**Table of band gaps for crystals that contain magnesium**

None of the numbers below were measured. The band gaps of these 13 crystals that contain magnesium were calculated with LDA in the unnamed code. The mean atomic mass is simply worked out from the formula, not calculated like the other properties.

| crystal | mean atomic mass (u) | band gap (eV) |
|---|---|---|
| MgTe (NiAs type) | 75.95 | 0.77 |
| LaMg2 (cubic Laves) | 62.51 | 0.00 |
| Sr2MgAl3 (P6_3/mmc) | 46.75 | 0.00 |
| CaMg (R-3m) | 32.19 | 0.00 |
| CaMg (P4/mmm) | 32.19 | 0.00 |
| Mg2NbN3 (Cmcm) | 30.59 | 1.61 |
| Mg2NbN3 (C2/m) | 30.59 | 0.80 |
| MgS (wurtzite) | 28.18 | 3.35 |
| MgO (P-1) | 20.15 | 3.08 |
| MgO (CsCl type) | 20.15 | 2.84 |
| MgO (P3m1) | 20.15 | 3.66 |
| MgO (P6_3mc) | 20.15 | 3.54 |
| MgC2 (rutile) | 16.11 | 2.26 |

Among the 4 crystals that contain oxygen, the mean band gap is 3.28 eV. The remaining crystals average 0.98 eV. Here band gap and mean atomic mass pull in opposite directions. Where the band gap is larger, the mean atomic mass is usually lower. Compare MgS with MgC2. MgS has a larger band gap, 3.35 eV against 2.26 eV, and still its mean atomic mass, at 28.18 u, is higher than that of MgC2, at 16.11 u. Likewise, MgTe has a larger band gap than CaMg (R-3m) (0.77 eV and 0.00 eV respectively), yet its mean atomic mass is higher: 75.95 u, compared with 32.19 u for CaMg (R-3m).